For 7 point defects in crystals that contain oxygen, the table gives the defect formation energy and maximum atomic spin moment as calculated with PBE+D3(BJ) in CP2K.

```
crystal    crystal structure                                                                defect  defect formation energy (eV)  max. spin moment of an atom (μB)
Te6Br2O11               Cmcm                                      O interstitial, cell of 39 atoms                          1.95                             1.285
SbOF                    Pnma                                          Sb vacancy, cell of 23 atoms                          5.74                             0.494
SiGeO4                C222_1                                          Si vacancy, cell of 23 atoms                         13.78                             0.995
In2CdO4               spinel                                          Cd vacancy, cell of 27 atoms                          5.84                             0.522
MgZn2O3                P-3m1  Zn vacancy, +3% biaxial strain in the (0001) plane, cell of 23 atoms                          4.83                             0.308
ZnI2O6                    P3                             I vacancy (site 2 of 2), cell of 26 atoms                          7.00                             0.114
LiHO                       –                                   Li vacancy, sheet, cell of 23 atoms                          4.73                             0.510
```

Between defect formation energy and maximum atomic spin moment, the values in the table reveal no clear connection. No crystal here exceeds the Si vacancy in SiGeO4 in defect formation energy, and none falls below the O interstitial in Te6Br2O11.